**Computed outward shift of the neighbours and maximum shift of a host atom of point defects in crystals that contain selenium**

The table that follows gives calculated values of outward shift of the neighbours and maximum shift of a host atom for 11 point defects in crystals that contain selenium. All calculations were run in MACE with MACE-MPA-0+D3(BJ).

```
crystal     crystal structure                                                                                          defect  mean outward shift of neighbours (Å)  max. shift of a host atom (Å)
In4TeSe2S                P3m1                                                      In vacancy (site 3 of 4), cell of 31 atoms                                  -0.7                            1.1
ZrHf3Se3S5                 Cm                                                      Se vacancy (site 3 of 3), cell of 23 atoms                                   0.1                            0.2
Th2SeN2                I4/mmm                                                                    Th vacancy, cell of 24 atoms                                   0.1                            0.1
Mo4Se7S                    Cm                                                      Mo vacancy (site 3 of 4), cell of 23 atoms                                  -0.1                            0.2
Ga4TeSeS2                   –                                Ga vacancy (next to 1 Ga, 2 S and 1 Se), sheet, cell of 31 atoms                                  -0.3                            1.3
In6Se5S                    Cm                                                      Se vacancy (site 3 of 5), cell of 35 atoms                                  -0.4                            0.4
GaIn3Se4                 P3m1                                                      In vacancy (site 2 of 3), cell of 31 atoms                                  -0.4                            1.6
W3MoSe8                  Pmm2                                                Mo-on-W antisite (site 1 of 3), cell of 24 atoms                                   0.0                            0.1
Ga4Se3S                  P3m1                                               Ga-on-Se antisite (site 1 of 3), cell of 32 atoms                                   0.1                            0.1
Mo2TeSe2S                P3m1  Mo vacancy (next to 3 Se and 3 Te), +1.6% biaxial strain in the (0001) plane, cell of 23 atoms                                  -0.1                            0.2
AlGaCu2Se4                I-4                                                             Ga-on-Al antisite, cell of 40 atoms                                   0.0                            0.0
```

A larger outward shift of the neighbours generally goes along with a smaller maximum shift of a host atom in this table. The tendency is not without exceptions. Thus the Se vacancy in ZrHf3Se3S5 has a larger outward shift of the neighbours than the Mo-on-W antisite in W3MoSe8 (0.1 Å against 0.0 Å), yet its maximum shift of a host atom is larger: 0.2 Å compared with 0.1 Å.